Elastic constant C11, minimum direct gap and elastic constant C33 computed for crystals that contain chlorine

Listed below are 12 crystals that contain chlorine with their elastic constant C11, minimum direct gap and elastic constant C33, as calculated with PBE+D3(BJ) in GPAW 26.7.0.

```
crystal   structure  C11 (GPa)  minimum direct gap (eV)  C33 (GPa)
TiAsCl         P3m1        106                      0.9         50
ZnCl2      P4_2/nmc         59                      3.8         18
CdCl2          R-3m         55                      3.6         23
Mg2PCl          R3m         77                      0.3         34
HfCdCl6          R3         30                      3.7         21
YScCl6           R3         35                      4.1         21
BaCl2         P-62m         58                      4.6         52
CuCl       wurtzite         64                      0.6         86
TiPbCl6          R3         26                      2.0         21
ZrPCl          P3m1        107                      1.9         42
CuAsPCl        P3m1         98                      0.6         59
Sb2I3Cl3       P31m         29                      2.2         16
```

Of the crystals listed, CuCl had the highest elastic constant C33, 86 GPa, and Sb2I3Cl3 had the lowest elastic constant C33, 16 GPa. A higher elastic constant C33 mostly went together with a higher elastic constant C11. Compared with ZrPCl, CuCl had a higher elastic constant C33, 86 GPa against 42 GPa, but a lower elastic constant C11, 64 GPa against 107 GPa, contrary to the tendency. Another exception was found for BaCl2 and Mg2PCl. Although BaCl2 had the higher elastic constant C33, at 52 GPa compared with 34 GPa for Mg2PCl, its elastic constant C11 (58 GPa) was lower than that of Mg2PCl (77 GPa).